Worked example with crystals of space group I-42m: formation energy and maximum atomic spin moment

In this example, VASP and PBE+U were used to calculate the formation energy and maximum atomic spin moment for 10 crystals of space group I-42m, and the results are collected in the table below.

| crystal | formation energy (eV/atom) | max. spin moment of an atom (μB) |
|---|---|---|
| NaFe3F10 | -2.550 | 4.43 |
| GdRh4Ge4Sn2 | -0.574 | 6.91 |
| La3Eu4Ni12Pt4 | -0.412 | 6.72 |
| Eu6Pd6Si17 | -0.207 | 6.68 |
| SrMn2B2O6 | -2.655 | 4.59 |
| LuCo2F8 | -3.029 | 3.06 |
| Gd2Mg17Tc4 | 0.119 | 6.95 |
| Eu2Mn9Ru5 | 0.326 | 6.67 |
| LaCo2F8 | -3.034 | 3.08 |
| BaMn2Ga2O6 | -2.144 | 4.59 |

Next, compare formation energy and maximum atomic spin moment. In this table, a higher formation energy usually goes along with a larger maximum atomic spin moment. Exceptions do occur, such as Eu2Mn9Ru5 compared with GdRh4Ge4Sn2. With 0.326 eV/atom against -0.574 eV/atom, Eu2Mn9Ru5 has the higher formation energy, but its maximum atomic spin moment (6.67 μB) is smaller than that of GdRh4Ge4Sn2 (6.91 μB). A quick scan shows that the maximum atomic spin moment ranges from 3.06 μB for LuCo2F8 up to 6.95 μB for Gd2Mg17Tc4.